# Point defects in crystals that contain scandium: maximum shift of a host atom, outward shift of the neighbours and defect formation energy

Here are 12 point defects in crystals that contain scandium. The columns show maximum shift of a host atom, outward shift of the neighbours and defect formation energy. These are calculated values. The method is LDA, and the program is Quantum ESPRESSO.

```
crystal     crystal structure                                               defect  max. shift of a host atom (Å)  mean outward shift of neighbours (Å)  defect formation energy (eV)
Y2Sc3N5                  R-3m           Sc vacancy (site 1 of 2), cell of 29 atoms                          0.174                                  0.17                        10.300
ScAlN2                  P-6m2                         Sc vacancy, cell of 47 atoms                          0.283                                  0.05                         9.797
ScNbPb2O6                Amm2           O vacancy (next to 1 Nb), cell of 29 atoms                          0.747                                  0.28                         5.656
ScZnInO4                  R3m  O vacancy (next to 1 Sc and 3 Zn), cell of 27 atoms                          0.160                                 -0.07                         5.130
ScNiSb           half-Heusler                  Sc-on-Ni antisite, cell of 24 atoms                          0.244                                  0.16                         4.458
YSc3InN5                   Cm  N vacancy (next to 1 In and 5 Sc), cell of 29 atoms                          0.312                                  0.05                         3.317
Sc2GaIn2N5                R3m            N vacancy (site 2 of 5), cell of 29 atoms                          0.106                                  0.03                         3.295
ScAlInN3                 P3m1  N vacancy (next to 3 Al and 3 In), cell of 23 atoms                          0.142                                  0.03                         3.022
ScAl3              Cu3Au type                         Sc vacancy, cell of 31 atoms                          0.063                                 -0.06                         2.632
Sc2AlN3                 P-3m1                  Al-on-Sc antisite, cell of 24 atoms                          0.081                                 -0.06                         1.893
KSc3VP4                 P-43m                          V vacancy, cell of 35 atoms                          0.171                                  0.12                         1.352
YScInN3                  P3m1                  Sc-on-In antisite, cell of 24 atoms                          0.057                                 -0.05                        -4.312
```

There is a trend here. Where the outward shift of the neighbours is larger, the maximum shift of a host atom is mostly larger as well. An exception is the Sc vacancy in Y2Sc3N5 compared with the N vacancy in YSc3InN5. Its outward shift of the neighbours is larger: 0.17 Å versus 0.05 Å. Its maximum shift of a host atom is smaller: 0.174 Å versus 0.312 Å. Among these crystals, the O vacancy in ScNbPb2O6 has the largest maximum shift of a host atom. The Sc-on-In antisite in YScInN3 has the smallest one.

Two conventions apply. The defects are neutral. Atoms are exchanged with the pure elements.